We calculated the mean nearest-neighbour distance and surface energy of 17 films with (11-20) faces that contain carbon. The method was PET-OMAD-S, and the program was UPET.

| crystal | crystal structure | film | mean nearest-neighbour distance (Å) | surface energy (J/m²) |
|---|---|---|---|---|
| Si3SnC4(11-20) | P3m1 | 6.4 Å | 1.8480 | 2.1 |
| Si2GeC(11-20) | R3m | 3.5 Å | 1.9325 | 0.7 |
| Ta2CN(11-20) | P3m1 | 8.1 Å | 2.0087 | 1.9 |
| HfTiCN(11-20) | R3m | 6.3 Å | 2.0110 | 3.3 |
| TiNbCN(11-20) | P3m1 | 4.4 Å | 2.0250 | 2.5 |
| Ga2CS(11-20) | R3m | 8.8 Å | 2.0303 | 1.0 |
| Ti2C(11-20) | R-3m | 4.6 Å | 2.0345 | 2.9 |
| TiWC(11-20) | P3m1 | 4.5 Å | 2.0406 | 3.5 |
| Ti4CN3(11-20) | R-3m | 4.5 Å | 2.0492 | 3.4 |
| ZrTiC2(11-20) | R-3m | 6.4 Å | 2.0541 | 3.4 |
| TaNbC2(11-20) | P-6m2 | 7.4 Å | 2.0574 | 2.3 |
| Al2TeC(11-20) | R3m | 3.6 Å | 2.0662 | 0.5 |
| HfNbCN(11-20) | R3m | 6.4 Å | 2.1035 | 3.1 |
| TiNbC2(11-20) | R-3m | 4.6 Å | 2.1214 | 3.8 |
| NbC(11-20) | P6_3/mmc | 4.7 Å | 2.1352 | 3.2 |
| Nb4PC2S(11-20) | P-6m2 | 6.6 Å | 2.2224 | 2.3 |
| GeSnPbC(11-20) | R3m | 4.1 Å | 2.2448 | 0.6 |

The mean nearest-neighbour distance does not follow the surface energy in any clear way here.